The entries in the table are the mean nearest-neighbour distance and density of 16 crystals that contain cobalt, computed with PET-OMat-S in UPET. No calculation enters the mean atomic mass. It follows from the formula of each crystal.

```
crystal      structure  mean nearest-neighbour distance (Å)  mean atomic mass (u)  density (g/cm³)
CoH3              R-3c                                 1.59                  15.5              4.6
Co3O4            Fd-3m                                 1.93                  34.4              5.9
K3CoF6           Fm-3m                                 2.18                  29.0              2.9
Co2NiPdSi4          P1                                 2.36                  49.4              6.9
Co2Ni8PdPt          Pm                                 2.45                  74.1             10.5
Fe3Co             R-3m                                 2.46                  56.6              8.8
CoNi3             R-3m                                 2.47                  58.8              9.1
CoNiCu2           P3m1                                 2.48                  61.2              9.0
AlCoCu            Imma                                 2.49                  49.8              6.5
TiAl2Co3        P4/mmm                                 2.50                  46.4              6.3
Al3CoNiRh         P4mm                                 2.51                  50.2              6.7
Co3Rh2Ir            Cm                                 2.55                  95.8             12.5
InCoNi            P3m1                                 2.57                  77.5              9.3
Sc4CoIr7          C2/m                                 2.69                 132.0             13.3
Co3NiAu2Sn2       Fmmm                                 2.70                 108.4             12.2
CoSn2           I4/mcm                                 2.74                  98.8              8.8
```

The largest mean nearest-neighbour distance in the table belongs to CoSn2 (2.74 Å), the smallest to CoH3 (1.59 Å). Crystals with a higher mean atomic mass tend to have a larger mean nearest-neighbour distance as well, although the trend is not without exceptions. Co2Ni8PdPt and TiAl2Co3 show that the rule can fail. The mean atomic mass is higher for Co2Ni8PdPt (74.1 u) than for TiAl2Co3 (46.4 u), whereas the mean nearest-neighbour distance is smaller for Co2Ni8PdPt (2.45 Å) than for TiAl2Co3 (2.50 Å). One more exception involves CoNiCu2 and Al3CoNiRh. If we compare the two, the mean atomic mass of CoNiCu2 is higher, 61.2 u against 50.2 u. Its mean nearest-neighbour distance, however, is smaller: 2.48 Å for CoNiCu2 and 2.51 Å for Al3CoNiRh.